Table of density of states near the Fermi level and mean nearest-neighbour distance for films with (110) faces

For 8 films with (110) faces, the density of states near the Fermi level and mean nearest-neighbour distance below were calculated with PBEsol in GPAW 26.7.0.

| crystal | crystal structure | film | DOS within 0.2 eV of the Fermi level (states/eV per atom) | mean nearest-neighbour distance (Å) |
|---|---|---|---|---|
| LiGa2Ir(110) | Heusler | 8.5 Å | 0.40 | 2.56 |
| AuSn(110) | – | 15 Å, Sn at the surface | 0.44 | 2.96 |
| AgPdRh2(110) | – | 8 Å, Ag at the surface | 1.67 | 2.64 |
| InAu3Sn2(110) | – | 15 Å, In at the surface | 0.41 | 2.97 |
| Al(110) | – | 7 Å, Al at the surface | 0.40 | 2.77 |
| TaNb2CN2(110) | I4mm | 6.6 Å | 0.58 | 2.12 |
| Pt2SiGe(110) | P4mm | 4.9 Å | 0.18 | 2.45 |
| Fe(110) | bcc | 17.7 Å | 1.03 | 2.42 |

The mean nearest-neighbour distance is largest for InAu3Sn2(110) (2.97 Å) and smallest for TaNb2CN2(110) (2.12 Å). Knowing the mean nearest-neighbour distance of a crystal in this table says little about its density of states near the Fermi level. For Pt2SiGe(110) and Fe(110), the mean nearest-neighbour distance is close (2.45 Å, 2.42 Å), while the density of states near the Fermi level is not (0.18 states/eV per atom, 1.03 states/eV per atom).